**Volume per atom and density computed for crystals of two elements**

For 13 crystals of two elements, the table reports volume per atom and density as obtained from calculations with PBE. These calculations were carried out in VASP. The column of mean atomic masses is derived from the formulas, not from the calculations.

\begin{tabular}{lrrr}
\hline
crystal & mean atomic mass (u) & volume per atom (Å³) & density (g/cm³) \\
\hline
CaF (Cm) & 30 & 22.2 & 2.21 \\
PdB3 (P4/mmm) & 35 & 9.8 & 5.87 \\
KCl (P4/mmm) & 37 & 28.3 & 2.19 \\
LuBe4 (Im-3m) & 42 & 21.9 & 3.19 \\
Sr2Be (I4/mcm) & 61 & 35.9 & 2.84 \\
BaB (rock salt) & 74 & 29.9 & 4.12 \\
Ru4B (Im-3m) & 83 & 13.9 & 9.90 \\
CdSe4 (Pmm2) & 86 & 36.9 & 3.85 \\
PdBr (P2\_13) & 93 & 25.6 & 6.04 \\
TaN (Pm-3m) & 97 & 12.8 & 12.65 \\
TaAs3 (I4\_1/amd) & 101 & 24.3 & 6.94 \\
Sr3Os (I4/mmm) & 113 & 30.7 & 6.12 \\
Nd4O (Cmmm) & 119 & 28.7 & 6.86 \\
\hline
\end{tabular}

Of the crystals listed, TaN has the highest density, at 12.65 g/cm³. The lowest density belongs to KCl, at 2.19 g/cm³. Crystals with a higher mean atomic mass tend to have a higher density. The trend does not hold for Sr2Be relative to PdB3. The mean atomic mass is higher for Sr2Be (61 u) than for PdB3 (35 u). The density of Sr2Be (2.84 g/cm³) is nonetheless lower than that of PdB3 (5.87 g/cm³). Although the atoms of Sr2Be are heavier than those of PdB3, Sr2Be is less dense. The reason is its volume per atom of 35.9 Å³, compared with 9.8 Å³. Density is mean atomic mass divided by this volume.